Calculated outward shift of the neighbours and maximum shift of a host atom of point defects in crystals that contain silicon

Listed below are the outward shift of the neighbours and maximum shift of a host atom of 12 point defects in crystals that contain silicon. All values were obtained from PET-OMat-S calculations in UPET.

| crystal | crystal structure | defect | mean outward shift of neighbours (Å) | max. shift of a host atom (Å) |
|---|---|---|---|---|
| ZrCo2Si2 | I4/mmm | Zr-on-Co antisite, cell of 25 atoms | 0.251 | 0.26 |
| Ca2Si3C | R32 | C vacancy, cell of 23 atoms | 0.221 | 0.44 |
| Si2Ge3SnN8 | R3m | Sn-on-Si antisite (4-fold site), cell of 28 atoms | 0.178 | 0.22 |
| TiVCo2Si2 | Pmn2_1 | Si-on-Co antisite (site 2 of 2), cell of 24 atoms | 0.129 | 0.17 |
| PdPtSi2 | P2_1/m | Si vacancy (site 1 of 2), cell of 31 atoms | 0.007 | 0.15 |
| LaIrSi3 | I4mm | La vacancy, cell of 24 atoms | -0.027 | 0.06 |
| W4Si5Ge3 | Amm2 | W vacancy (next to 1 Ge and 9 Si), cell of 23 atoms | -0.029 | 0.06 |
| Si7C | Cm | C-on-Si antisite (site 6 of 7), cell of 32 atoms | -0.033 | 0.68 |
| Si3Ge3N8 | C2 | N vacancy (site 1 of 4), cell of 27 atoms | -0.057 | 0.14 |
| Cr6InSi | Pm-3 | In vacancy, cell of 31 atoms | -0.151 | 0.15 |
| SiGe2 | C2/m | Si vacancy (next to 2 Ge and 2 Si), cell of 35 atoms | -0.535 | 2.02 |
| SiGe6Sn5 | P31m | Sn vacancy (site 2 of 2), cell of 35 atoms | -0.753 | 2.44 |

The mean maximum shift of a host atom is 0.98 Å over the 5 entries that contain germanium and 0.27 Å over all other entries. The outward shift of the neighbours and the maximum shift of a host atom show no systematic relation here.